Worked example on crystals of the Cu3Au type: lattice parameter a, shear modulus, elastic constant C11 and longitudinal speed of sound

In the table, 7 crystals of the Cu3Au type appear with their lattice parameter a, shear modulus, elastic constant C11 and longitudinal speed of sound. Each value was calculated with r2SCAN in GPAW.

```
crystal   a (Å)  shear modulus (GPa)  C11 (GPa)  longitudinal speed of sound (km/s)
FeNi3    3.5197               108.01        302                                6.35
Ni3Ru    3.5621               104.35        339                                6.22
TaRu3    3.8780               135.06        409                                5.86
LiGa3    4.0137                25.33        102                                4.05
AuPt3    3.9976                53.00        283                                3.87
CuAu3    4.0314                30.14        181                                3.44
LiAu3    4.0484                27.04        140                                3.18
```

Reading down the column, we found the highest elastic constant C11 for TaRu3 (409 GPa) and the lowest elastic constant C11 for LiGa3 (102 GPa). The table showed a tendency for the shear modulus to be higher in crystals whose elastic constant C11 was higher. This did not hold for Ni3Ru and FeNi3. Although the elastic constant C11 was higher for Ni3Ru (339 GPa) than for FeNi3 (302 GPa), the shear modulus of Ni3Ru (104.35 GPa) was lower than that of FeNi3 (108.01 GPa).